# Net spin moment per atom, density and volume per atom of crystals of two elements, computed values

Listed here are 8 crystals of two elements together with their net spin moment per atom, density and volume per atom, which were computed with RPBE using VASP. The mean atomic mass listed in the table is not a result of the calculations but follows directly from the chemical formula.

```
crystal	net moment per atom (μB)	density (g/cm³)	volume per atom (Å³)	mean atomic mass (u)
CrN (rock salt)	1.33	5.9	9.247	33.00
VO2 (P4_2/mnm)	0.33	4.5	10.221	27.65
MnFe3 (P4/mmm)	1.93	8.0	11.525	55.62
Co3Cu (Cu3Au type)	1.32	8.6	11.538	60.09
CoSi (Pnma)	0.13	6.1	11.849	43.51
CoCu (P4/mmm)	0.89	8.6	11.893	61.24
CoCu3 (Cu3Au type)	0.33	8.5	12.207	62.39
ScNi5 (P6/mmm)	0.27	7.0	13.289	56.40
```

The mean atomic mass and the volume per atom tend to rise together: where the mean atomic mass is higher, the volume per atom is mostly larger too. The tendency does not hold for every pair. CoCu has the higher mean atomic mass (61.24 u against 56.40 u for ScNi5), yet its volume per atom of 11.893 Å³ is smaller than that of ScNi5, at 13.289 Å³. Among the entries, ScNi5 has the largest volume per atom at 13.289 Å³, while CrN has the smallest, at 9.247 Å³.